# Calculated formation energy, mean nearest-neighbour distance and density of crystals that contain tantalum

The table below lists the formation energy, mean nearest-neighbour distance and density of 8 crystals that contain tantalum, all calculated with PBEsol in GPAW 26.7.0.

```
crystal,structure,formation energy (eV/atom),mean nearest-neighbour distance (Å),density (g/cm³)
TaRuWMo,F-43m,-0.0850,2.717,15.110
TaNbCo2Ru2,Imm2,-0.1440,2.550,11.988
LuTaO4,P-4m2,-3.1059,2.073,10.523
TaAlGa2,I-4m2,-0.2850,2.685,9.263
Lu2TaNbO8,P2,-3.2418,1.961,8.903
KBa2Ta3O9,P-3m1,-2.9081,2.187,8.322
TiTaAl6,Cmmm,-0.3693,2.698,5.187
TaVO5,I4mm,-2.3613,1.801,4.344
```

The formation energy and the mean nearest-neighbour distance tend to rise together: where the formation energy is higher, the mean nearest-neighbour distance is mostly larger too. The tendency does not hold for every pair. TaNbCo2Ru2 has the higher formation energy (-0.1440 eV/atom against -0.3693 eV/atom for TiTaAl6), yet its mean nearest-neighbour distance of 2.550 Å is smaller than that of TiTaAl6, at 2.698 Å. Among the entries, TaRuWMo has the largest mean nearest-neighbour distance at 2.717 Å, while TaVO5 has the smallest, at 1.801 Å.